Crystals of two elements: volume per atom and Fermi velocity

Each row of the table is one of 13 crystals of two elements. The columns give the volume per atom and Fermi velocity from LDA calculations. GPAW was used for all of them.

| crystal | volume per atom (Å³) | mean Fermi velocity (×10⁵ m/s) |
|---|---|---|
| SnTe2 (CdI2 type) | 29.276 | 9.80 |
| YSn3 (Cu3Au type) | 24.199 | 7.28 |
| PdTe (NiAs type) | 20.420 | 5.95 |
| Ta2Si (antifluorite) | 17.530 | 5.61 |
| TaAg (P4/nmm) | 16.776 | 3.99 |
| TaAl (WC type) | 16.443 | 5.91 |
| TiAl (I4_1/amd) | 15.485 | 2.89 |
| TaPd2 (Immm) | 14.904 | 5.42 |
| NbPd2 (Immm) | 14.870 | 5.78 |
| CoSn (CsCl type) | 14.398 | 2.45 |
| AlRu (NiAs type) | 13.469 | 4.47 |
| MoC (WC type) | 9.950 | 5.76 |
| TiN (WC type) | 9.331 | 2.36 |

The largest volume per atom in the table is that of SnTe2. The smallest is that of TiN. The Fermi velocity and the volume per atom tend to go together. A higher Fermi velocity mostly comes with a larger volume per atom.

One exception is MoC against TiAl. MoC has the higher Fermi velocity (5.76 ×10⁵ m/s against 2.89 ×10⁵ m/s). Yet its volume per atom is smaller: 9.950 Å³ against 15.485 Å³. The mean volume per atom is 22.624 Å³ for the 3 crystals that contain tin. It is 14.918 Å³ for the others.